Calculations with PBEsol+D3(BJ) in SIESTA 5.4.2 gave density, band gap and lattice parameter a for 9 crystals of space group R3. The table collects the results. The mean atomic mass is taken from the formula, not from the calculations.

\begin{tabular}{lrrrr}
\hline
crystal & density (g/cm³) & band gap (eV) & mean atomic mass (u) & a (Å) \\
\hline
LiAgBi2O6 & 8.1 & 0.000 & 62.88 & 5.5999 \\
KLiBi2O6 & 6.8 & 0.301 & 56.00 & 5.7441 \\
NaLiBi2O6 & 7.2 & 0.587 & 54.39 & 5.5269 \\
AlGa2InS6 & 4.2 & 1.117 & 47.36 & 6.2139 \\
GaIn3O6 & 7.1 & 1.225 & 51.02 & 5.4097 \\
Ga3InO6 & 6.7 & 2.009 & 42.00 & 5.1493 \\
Al3InO6 & 5.2 & 3.556 & 29.18 & 4.9653 \\
Al3GaO6 & 4.7 & 4.717 & 24.67 & 4.8361 \\
LuAl3O6 & 6.2 & 4.985 & 35.19 & 4.9952 \\
\hline
\end{tabular}

- The lattice parameter a is largest for AlGa2InS6 (6.2139 Å). It is smallest for Al3GaO6 (4.8361 Å).
- The table shows a tendency. As the lattice parameter a grows, the band gap mostly falls.
- One exception is AlGa2InS6. Its lattice parameter a of 6.2139 Å exceeds the 5.5999 Å of LiAgBi2O6. Its band gap, 1.117 eV, is nevertheless larger than the 0.000 eV of LiAgBi2O6.